Computed median optical transition energy, refractive index at 589 nm and onset of strong absorption for crystals that contain sulfur

Below are 9 crystals that contain sulfur. The median optical transition energy, refractive index at 589 nm and onset of strong absorption shown for them are PBEsol (shifted to the HSE06 gap) results from VASP.

| crystal | median optical transition energy (eV) | refractive index at 589 nm | onset of absorption above 10 per μm (eV) |
|---|---|---|---|
| CuInS2 (I-42d) | 5.246 | 3.03 | 1.44 |
| AlAg2BS4 (I-4) | 7.151 | 2.61 | 4.19 |
| NaAl2Ag3B2S8 (C2) | 7.275 | 2.51 | 4.17 |
| NaAlAgBS4 (I-4) | 7.475 | 2.40 | 4.25 |
| Na3Al2AgB2S8 (C2) | 7.619 | 2.32 | 4.49 |
| Na2AlBS4 (I-4) | 7.684 | 2.22 | 5.36 |
| NaHS (Pmc2_1) | 8.719 | 1.69 | 5.64 |
| KNa3H4S4 (P1) | 8.730 | 1.67 | 5.50 |
| KHS (Pmc2_1) | 9.233 | 1.59 | 5.98 |

In the table, CuInS2 has the highest refractive index at 589 nm. That value is 3.03. At the other end sits KHS, with 1.59. In this table, the order by refractive index at 589 nm is the order by median optical transition energy turned around. Every crystal fits. Look at the 3 crystals that contain hydrogen. On average their refractive index at 589 nm is 1.65. For the rest it is 2.51.